The values of mean nearest-neighbour distance, density and formation energy below were calculated, not measured. They cover 8 crystals that contain copper and were obtained with PBEsol in VASP. The formula of each crystal fixes its mean atomic mass. The calculations play no part in it.

| crystal | mean nearest-neighbour distance (Å) | mean atomic mass (u) | density (g/cm³) | formation energy (eV/atom) |
|---|---|---|---|---|
| Al3Cu (R-3m) | 2.63 | 36.12 | 4.05 | −0.055 |
| Ga2CuAgTe2SeS (P1) | 2.41 | 84.64 | 5.73 | −0.329 |
| Cu3SeO2 (P-6m2) | 1.93 | 50.27 | 6.26 | −0.212 |
| Al5NiCuRu3 (Pm) | 2.52 | 56.04 | 7.24 | −0.639 |
| CeCuPbO4 (I4mm) | 2.15 | 67.84 | 7.98 | −1.948 |
| Al2NiCu2Rh3 (Fmm2) | 2.56 | 68.56 | 8.97 | −0.299 |
| Cu2AgAuSn2 (P4/mmm) | 2.68 | 111.56 | 10.45 | −0.056 |
| CuPd2Sn (P2_1/m) | 2.66 | 98.77 | 10.84 | −0.395 |

The density and the mean atomic mass tend to rise together. Al5NiCuRu3 and Ga2CuAgTe2SeS go against the tendency. The density is higher for Al5NiCuRu3, at 7.24 g/cm³ against 5.73 g/cm³. Its mean atomic mass is still lower, at 56.04 u against 84.64 u. Ga2CuAgTe2SeS is less dense than Al5NiCuRu3, although its atoms are heavier. Its atoms take up more room, with 24.5 Å³ per atom against 12.9 Å³. Density is mean atomic mass over volume per atom, so the larger volume accounts for the difference.